For 12 crystals that contain sulfur, I calculated mean nearest-neighbour distance, formation energy and density with PET-OMat-S in UPET, and the table collects them. Unlike the other columns, the mean atomic mass follows from the formula alone.

| crystal | structure | mean nearest-neighbour distance (Å) | formation energy (eV/atom) | mean atomic mass (u) | density (g/cm³) |
|---|---|---|---|---|---|
| ZnNiS4 | P2_1/c | 2.196 | −0.294 | 42.05 | 4.233 |
| Pd4S | P-42_1c | 2.360 | −0.181 | 91.55 | 10.012 |
| Zn2SeS | Pmn2_1 | 2.390 | −0.754 | 60.45 | 4.589 |
| Zn3Hg2S5 | R3m | 2.414 | −0.505 | 75.76 | 5.530 |
| Li2GePbS4 | P-42_1m | 2.441 | −0.578 | 52.74 | 3.861 |
| ZnCdSeS | I2_12_12_1 | 2.458 | −0.687 | 72.21 | 4.849 |
| KCrS2 | C2/c | 2.483 | −0.918 | 38.80 | 2.548 |
| Mg2SeS | I-42d | 2.504 | −1.331 | 39.91 | 2.655 |
| HfSnS4 | Cmmm | 2.524 | −0.841 | 70.91 | 5.041 |
| CdHgS2 | Cm | 2.577 | −0.384 | 94.28 | 5.888 |
| Cd6Te4SeS | Cm | 2.729 | −0.503 | 107.99 | 5.374 |
| Pb4TeSeS2 | P2/m | 3.069 | −0.501 | 137.44 | 7.660 |

Crystals with a higher formation energy mostly have a higher density as well, though not in every case. ZnNiS4 goes against this: its formation energy is higher than that of Zn3Hg2S5 (−0.294 eV/atom against −0.505 eV/atom), yet its density is lower, 4.233 g/cm³ against 5.530 g/cm³.